# Computed maximum shift of a host atom and density of states near the Fermi level for a set of point defects in crystals that contain lithium

Here you find 12 point defects in crystals that contain lithium with their maximum shift of a host atom and density of states near the Fermi level, each calculated with PBEsol in GPAW.

| crystal | crystal structure | defect | max. shift of a host atom (Å) | DOS within 0.4 eV of the Fermi level (states/eV per atom) |
|---|---|---|---|---|
| LiTi2S4 | spinel | Ti vacancy, cell of 27 atoms | 0.20 | 0.1 |
| Li2Ga2SiGe | P-4m2 | Si vacancy, cell of 23 atoms | 1.96 | 0.2 |
| Li15Si4 | I-43d | Si vacancy, cell of 37 atoms | 0.20 | 0.2 |
| LiBTeS | Pmm2 | B-on-Li antisite, cell of 32 atoms | 0.75 | 0.2 |
| Li2Ga | Cmcm | Ga-on-Li antisite (8-fold site), cell of 36 atoms | 0.06 | 0.2 |
| LiGaAg2 | Heusler | Ga vacancy, cell of 31 atoms | 0.08 | 0.3 |
| Li2GaAu | F-43m | Au-on-Li antisite (next to 4 Ga and 4 Li), cell of 32 atoms | 0.05 | 0.3 |
| LiZn | CsCl type | Zn vacancy, cell of 31 atoms | 0.20 | 0.3 |
| LiPd | WC type | Pd vacancy, cell of 35 atoms | 0.06 | 0.3 |
| Li3Au | Fm-3m | Au-on-Li antisite (next to 4 Au and 4 Li), cell of 32 atoms | 0.09 | 0.3 |
| LiGa2Ir | Heusler | Ga-on-Ir antisite, cell of 32 atoms | 0.08 | 0.3 |
| Li2Fe2AsP | P4mm | Fe-on-As antisite, cell of 24 atoms | 0.04 | 0.6 |

The maximum shift of a host atom is largest for the Si vacancy in Li2Ga2SiGe, at 1.96 Å, and smallest for the Fe-on-As antisite in Li2Fe2AsP, at 0.04 Å. You can see a tendency for the density of states near the Fermi level to be lower where the maximum shift of a host atom is larger. Compare the Zn vacancy in LiZn and the Ga-on-Li antisite in Li2Ga: the maximum shift of a host atom is 0.20 Å for the Zn vacancy in LiZn and 0.06 Å for the Ga-on-Li antisite in Li2Ga, while the density of states near the Fermi level is 0.3 states/eV per atom and 0.2 states/eV per atom. So the Zn vacancy in LiZn has the larger maximum shift of a host atom but a higher density of states near the Fermi level.